**Ionisation energy and minimum direct gap in films with (11-20) faces**

For 10 films with (11-20) faces, the table gives the ionisation energy and minimum direct gap as calculated with r2SCAN in GPAW. The calculations start from crystal structures that PBEsol has already relaxed.

```
crystal           crystal structure    film  ionisation energy (eV)  minimum direct gap (eV)
Ga2AsP(11-20)                   R3m   7.8 Å                     5.4                     1.96
Al2GaAsP2(11-20)               P3m1   3.9 Å                     6.0                     2.49
Na3YCl6(11-20)                  R-3  10.5 Å                     7.3                     5.03
BaAlSiH(11-20)                 P3m1  10.8 Å                     3.8                     0.96
AlGaPN(11-20)                  P3m1   6.9 Å                     5.5                     2.00
GaAs(11-20)                wurtzite   6.0 Å                     5.6                     1.58
In3As2P(11-20)                 P3m1   4.2 Å                     5.4                     1.99
Si2Ge5C(11-20)                 P3m1   7.5 Å                     5.1                     0.76
GaAlAs2(11-20)                 P3m1  10.0 Å                     5.6                     1.89
Cd2AsCl(11-20)                  R3m   4.4 Å                     5.8                     2.56
```

We find the highest ionisation energy for Na3YCl6(11-20), at 7.3 eV, and the lowest ionisation energy for BaAlSiH(11-20), at 3.8 eV. Crystals with a larger minimum direct gap mostly have a higher ionisation energy as well. Compare In3As2P(11-20) and GaAs(11-20). The minimum direct gap of In3As2P(11-20) is larger, 1.99 eV against 1.58 eV, but its ionisation energy is lower: 5.4 eV against 5.6 eV.